The table lists the energy above the bulk and effective hole mass of 6 sheets that contain oxygen. All values were calculated with LDA in CP2K 2026.2.

| crystal | form | energy above the bulk (J/m²) | hole mass (mₑ) |
|---|---|---|---|
| MgH2O2 | single layer | 0.70 | 1.14 |
| SnO2 | 5 layers | 0.32 | 4.43 |
| Ge3Sb2O9 | 2 layers | 0.80 | 1.64 |
| MgSnO2 | single layer | 0.38 | 1.50 |
| BiClO | 2 layers | 0.38 | 0.75 |
| PbO | single layer | 0.27 | 1.31 |

In this table, the energy above the bulk and the effective hole mass show no clear relation. Among these crystals, the energy above the bulk is highest for Ge3Sb2O9 (0.80 J/m²). It is lowest for PbO (0.27 J/m²).